Table of effective electron mass, effective hole mass and band gap for crystals of three elements

The table holds 9 crystals of three elements with their effective electron mass, effective hole mass and band gap, all calculated with PBEsol using ABINIT.

```
crystal      structure  electron mass (mₑ)  hole mass (mₑ)  band gap (eV)
Cd2TeSe         Pmn2_1               0.048           0.120           0.31
Ga5SbP4          I-4m2               0.133           0.171           0.68
TiCoBi    half-Heusler               2.077           0.664           0.94
MgSc2Se4        spinel               0.428           0.405           1.01
Ga5As2P3           R3m               0.109           0.165           1.02
MgHfAs2          I-42d               0.799           1.250           1.13
TiGeO4         P-42_1m               1.319           1.647           1.49
MgTiO3             R3c               1.793           1.810           3.47
Si2CO6              C2               0.538           2.720           6.24
```

Crystals with a larger band gap mostly have a larger effective hole mass as well, though not in every case. Compare Ga5As2P3 and TiCoBi. The band gap of Ga5As2P3 is larger (1.02 eV against 0.94 eV), and still its effective hole mass is smaller (0.165 mₑ against 0.664 mₑ).

Measured band gaps are usually larger than what PBEsol gives.